The table below lists the net spin moment per atom, density of states near the Fermi level, mean nearest-neighbour distance and surface energy of 16 films with (100) faces, all calculated with PBEsol in VASP 6.6.1.

| crystal | crystal structure | film | net moment per atom (μB) | DOS within 0.2 eV of the Fermi level (states/eV per atom) | mean nearest-neighbour distance (Å) | surface energy (J/m²) |
|---|---|---|---|---|---|---|
| VAl3(100) | I4/mmm | 7.5 Å | 0.116 | 0.67 | 2.6381 | 2.09 |
| CsFe2SiAs(100) | I4mm | 5.5 Å | 0.769 | 0.48 | 2.5491 | 0.86 |
| Mn2Cu3(100) | C2/m | 11.0 Å | 1.418 | 0.83 | 2.5056 | 2.08 |
| NdMn2Si2(100) | I4/mmm | 3.9 Å | 1.848 | 1.52 | 2.4676 | 2.03 |
| Ni4Pt(100) | C2/m | 3.6 Å | 0.640 | 2.03 | 2.3955 | 2.33 |
| FeNi(100) | Pmmn | 7.5 Å | 1.671 | 1.07 | 2.3884 | 2.68 |
| CoCu2(100) | I4/mmm | 6.1 Å | 0.546 | 0.87 | 2.3880 | 2.15 |
| CoCu(100) | P4/nmm | 7.1 Å | 0.828 | 0.88 | 2.3810 | 2.29 |
| Fe2As(100) | P4/nmm | 8.9 Å | 1.295 | 0.96 | 2.3770 | 1.74 |
| FeCo2Ni3(100) | C2/m | 4.0 Å | 1.408 | 1.07 | 2.3755 | 2.28 |
| Fe4Ni(100) | C2/m | 5.7 Å | 2.314 | 1.09 | 2.3608 | 3.19 |
| CrFe4(100) | C2/m | 5.7 Å | 1.793 | 1.18 | 2.3435 | 3.09 |
| NbVO4(100) | P-42_1m | 7.0 Å | 0.220 | 0.49 | 1.8850 | 1.08 |
| TiNbO4(100) | I-4m2 | 7.8 Å | 0.000 | 0.19 | 1.8785 | 0.67 |
| CrO2(100) | P4_2/mnm | 8.8 Å | 0.667 | 0.37 | 1.8239 | 1.14 |
| VO2(100) | rutile | 4.6 Å | 0.333 | 0.39 | 1.7900 | 0.84 |

On the whole, net spin moment per atom and density of states near the Fermi level go together here: where the net spin moment per atom is larger, the density of states near the Fermi level is usually higher too. Counterexample: Mn2Cu3(100), net spin moment per atom 1.418 μB, density of states near the Fermi level 0.83 states/eV per atom, against Ni4Pt(100), net spin moment per atom 0.640 μB, density of states near the Fermi level 2.03 states/eV per atom. The net spin moment per atom is larger for Mn2Cu3(100), the density of states near the Fermi level lower. Of all entries, Fe4Ni(100) has the largest net spin moment per atom at 2.314 μB, and TiNbO4(100) has the smallest net spin moment per atom at 0.000 μB. The 3 crystals that contain vanadium have a mean net spin moment per atom of 0.223 μB. The rest average 1.169 μB.